**The Fermi velocity and elastic constant C12 of crystals of space group P-3m1**

Calculations with r2SCAN in the unnamed code supplied the Fermi velocity and elastic constant C12 of the 9 crystals of space group P-3m1 shown in the table.

```
crystal  mean Fermi velocity (×10⁵ m/s)  C12 (GPa)
CuAgSn2                            10.7      65.17
AgAuSn2                            10.5      70.20
In2CuAu                            10.3      80.01
InAg2Au                            11.1      81.90
AgPdSn2                            10.2      84.53
Hf2CO                               3.7     114.19
Zr2BC                               5.3     119.74
ZrNbC2                              5.6     129.23
Ru2W                                4.0     265.90
```

Where the Fermi velocity is higher, the elastic constant C12 is usually lower. Take InAg2Au and AgAuSn2. The Fermi velocity of InAg2Au is higher, 11.1 ×10⁵ m/s against 10.5 ×10⁵ m/s, but its elastic constant C12, 81.90 GPa, is higher than that of AgAuSn2, 70.20 GPa.

ZrNbC2 is a further exception when compared with Hf2CO. Its Fermi velocity is higher, 5.6 ×10⁵ m/s versus 3.7 ×10⁵ m/s, but its elastic constant C12 is higher, 129.23 GPa versus 114.19 GPa. A mean elastic constant C12 of 75.45 GPa applies to the 4 crystals that contain silver, while the rest average 141.81 GPa. Of all entries, the highest elastic constant C12 belongs to Ru2W (265.90 GPa) and the lowest elastic constant C12 to CuAgSn2 (65.17 GPa).